Below are the density of states near the Fermi level and Fermi velocity of 7 crystals that contain platinum. We calculated them with r2SCAN, using VASP. The geometries come from an earlier relaxation with PBE. Unlike the other values, the mean atomic mass is simply worked out from the formula.

| crystal | DOS within 0.2 eV of the Fermi level (states/eV per atom) | mean atomic mass (u) | mean Fermi velocity (×10⁵ m/s) |
|---|---|---|---|
| Zn2PdPt (P4/mmm) | 0.30 | 108.06 | 8.39 |
| CdPtAs2 (R3m) | 0.50 | 114.33 | 6.23 |
| CoCuPt2 (P-6m2) | 0.85 | 128.16 | 4.44 |
| AlCoNiPt (P4mm) | 0.91 | 84.92 | 2.52 |
| NiPt2Ru (P4/mmm) | 1.07 | 137.48 | 2.70 |
| NiPt2Rh (P3m1) | 1.11 | 137.94 | 3.60 |
| Ni2Pt (CdI2 type) | 1.17 | 104.16 | 3.35 |

Zn2PdPt has the highest Fermi velocity in the table, at 8.39 ×10⁵ m/s. AlCoNiPt has the lowest Fermi velocity, at 2.52 ×10⁵ m/s. Crystals with a higher Fermi velocity tend to have a lower density of states near the Fermi level. The rule is not strict. Compare NiPt2Rh and AlCoNiPt. NiPt2Rh has the higher Fermi velocity, 3.60 ×10⁵ m/s against 2.52 ×10⁵ m/s. But its density of states near the Fermi level, 1.11 states/eV per atom, is higher than the 0.91 states/eV per atom of AlCoNiPt. The mean Fermi velocity is 3.04 ×10⁵ m/s for the 4 crystals that contain nickel, and 6.35 ×10⁵ m/s for the rest.